## Computed values of net spin moment per atom outside the frozen 4f shells and volume per atom for crystals that contain gallium

Listed below are 9 crystals that contain gallium with their net spin moment per atom outside the frozen 4f shells and volume per atom, as computed with PBE in VASP 6.6.1.

```
crystal     structure  net moment per atom, without frozen 4f (μB)  volume per atom (Å³)
Dy3GaFeS7        P6_3                                          0.0                 20.09
PrMnGa3        P4/mmm                                          0.2                 19.39
Pr3Ga10Ni        Pmmm                                          0.0                 20.30
PrGa3Co10        Fmm2                                          0.8                 13.21
SmGa6Fe6         Immm                                          0.9                 14.42
NdV16Ga12         R3m                                          0.2                 14.93
Nd4Ga16Co3     P4/mmm                                          0.0                 18.49
ErVGa3Pd         Cmcm                                          0.0                 17.72
Ho4Ga12Ni       Im-3m                                          0.0                 18.52
```

In general, the volume per atom is smaller where the net spin moment per atom outside the frozen 4f shells is larger. PrMnGa3 departs from this tendency: its net spin moment per atom outside the frozen 4f shells is larger than that of ErVGa3Pd (0.2 μB against 0.0 μB), yet its volume per atom is larger (19.39 Å³ against 17.72 Å³).